Maximum zone-centre phonon frequency without LO shift and elastic constant C33 across crystals of space group R-3m

The table below lists the maximum zone-centre phonon frequency without LO shift and elastic constant C33 of 17 crystals of space group R-3m, all calculated with PBE in the unnamed plane-wave code.

```
crystal   max. phonon at Γ, no LO shift (cm⁻¹)  C33 (GPa)
TaW3                                    210.09     420.67
Sc4GaN5                                 646.56     413.72
ZrMoN2                                  526.96     404.50
Hf3Ge3N8                                757.39     391.19
Ta6Cr7                                  347.30     338.99
ZrGeN2                                  525.31     316.56
Mg3Zn2O5                                626.94     309.12
In2CN                                   484.86     248.10
CoPtSi4                                 364.12     239.33
LuYSe2F2                                414.15     148.12
MgAl2As2                                409.85     115.01
MgGa2As2                                256.70     107.41
Li4CdP2                                 403.59      98.50
MgIn2As2                                208.60      95.35
KSbS2                                   245.53      65.30
MgTl2As2                                178.80      61.10
SrPbCl4                                 171.84      45.66
```

TaW3 shows the highest elastic constant C33 in this set, 420.67 GPa, and SrPbCl4 the lowest, 45.66 GPa. The elastic constant C33 and the maximum zone-centre phonon frequency without LO shift broadly move together here, with a higher elastic constant C33 typically paired with a higher maximum zone-centre phonon frequency without LO shift. TaW3 and In2CN break the pattern: TaW3 has the higher elastic constant C33 of the two (420.67 GPa versus 248.10 GPa), and still its maximum zone-centre phonon frequency without LO shift (210.09 cm⁻¹) is lower than that of In2CN (484.86 cm⁻¹). Although the elastic constant C33 of TaW3 (420.67 GPa) is almost equal to that of Sc4GaN5 (413.72 GPa), the two crystals differ markedly in maximum zone-centre phonon frequency without LO shift: 210.09 cm⁻¹ against 646.56 cm⁻¹.